Below are the gap between filled and empty levels and distance to the site's neighbours of 14 point defects in crystals that contain oxygen. All values were calculated with HSE06 using the unnamed plane-wave code.

```
crystal     crystal structure                      defect  gap between filled and empty levels (eV)  mean distance to neighbours (Å)
CaWO4                  I4_1/a                      10% Mg                                     5.715                            2.374
SrO2                     Cmcm                    6.25% Ba                                     4.436                            2.639
Nb2O5                    C2/c                     12.5% V                                     3.807                            1.921
Sr2SnO4                  Cmce   S-doped, cell of 28 atoms                                     3.589                            2.459
LuVO4                  I4_1/a                    3.12% Se                                     2.594                            2.219
Ta2O5                    Pmmn                    6.25% Cr                                     2.363                            1.873
LiNbO2               P6_3/mmc                    6.25% Se                                     2.101                            2.440
MoO3                   P2_1/c  Lu-doped, cell of 32 atoms                                     1.925                            2.170
YAlO3                    Pnma                     4.17% P                                     1.865                            2.215
ZnO                  wurtzite                    5.56% Te                                     1.262                            2.323
Ga4GeO8                  C2/m                     12.5% S                                     0.934                            2.288
KNbO3                    Amm2  Cl-doped, cell of 40 atoms                                     0.000                            2.526
Ga4InCu3O8               Pmm2  Zn-doped, cell of 32 atoms                                     0.000                            2.099
Ba2LaTaO6                 R-3   F-doped, cell of 30 atoms                                     0.000                            2.287
```

Distance to the site's neighbours ranges from 1.873 Å for Ta2O5 with 6.25% Cr to 2.639 Å for SrO2 with 6.25% Ba. Distance to the site's neighbours shows no clear dependence on gap between filled and empty levels here.